## Point defects in crystals that contain tellurium: density of states near the Fermi level and change in volume per atom

The 8 point defects in crystals that contain tellurium in this table are compared by density of states near the Fermi level and change in volume per atom. The calculations used PBE and were run in GPAW.

```
crystal,crystal structure,defect,DOS within 0.4 eV of the Fermi level (states/eV per atom),change in volume (%)
Zr2AlAsTe2,P-4m2,"Ga-doped, cell of 24 atoms",0.2,-0.1
GaAuTe2,P3m1,25% Zn,0.3,-1.9
Ga3Te4,Fd-3m,16.7% Zn,0.3,-1.5
GaTe,NiAs type,"Cd-doped, cell of 36 atoms",0.3,0.2
FeTe2,Pnnm,"S-doped, cell of 24 atoms",0.3,-2.1
GaInTe2,R-3m,"Ge-doped, cell of 28 atoms",0.4,0.3
Li2FeTe2,P-4m2,16.7% W,0.5,0.3
Ni5Te8,P-3m1,12.5% I,0.6,2.5
```

The density of states near the Fermi level is highest for Ni5Te8 with 12.5% I (0.6 states/eV per atom) and lowest for Ga-doped Zr2AlAsTe2 (0.2 states/eV per atom). Sorted by change in volume per atom, the crystals fall roughly into the same order by density of states near the Fermi level. A larger change in volume per atom usually comes with a higher density of states near the Fermi level. The tendency does not hold for Ga-doped Zr2AlAsTe2 and S-doped FeTe2. The change in volume per atom of Ga-doped Zr2AlAsTe2, -0.1 %, is larger than that of S-doped FeTe2, -2.1 %, but its density of states near the Fermi level, 0.2 states/eV per atom, is lower than the 0.3 states/eV per atom of S-doped FeTe2.